For each of 15 crystals of space group P-4m2, the table gives the band gap and volume per atom as calculated with optB88-vdW in CP2K 2026.2.

```
crystal	band gap (eV)	volume per atom (Å³)
AlBN2	3.30	8.162
ScTaO4	2.62	10.599
YTaO4	2.41	11.463
LaTaO4	2.06	12.670
MgZnSe2	1.57	25.469
SiSnC2	1.28	13.255
B2AsP	1.20	12.811
GaBP2	0.51	16.062
In6BiSb5	0.00	37.632
ZnSnAs2	0.00	26.756
Ga2BiSb	0.00	32.188
Tl6BiSb5	0.00	40.592
Ca3LaPb8	0.00	34.768
GaBSb2	0.00	24.208
NbSiC2	0.00	12.581
```

In the series ScTaO4 2.62 eV, YTaO4 2.41 eV, LaTaO4 2.06 eV, the band gap falls at each step down the group. There is a general tendency for a larger band gap to be accompanied by a smaller volume per atom.

MgZnSe2 is an exception: its band gap is larger than that of NbSiC2 (1.57 eV against 0.00 eV), yet its volume per atom is larger (25.469 Å³ against 12.581 Å³). Taking the 3 crystals that contain tantalum separately gives a mean band gap of 2.36 eV, while the remaining crystals average 0.66 eV.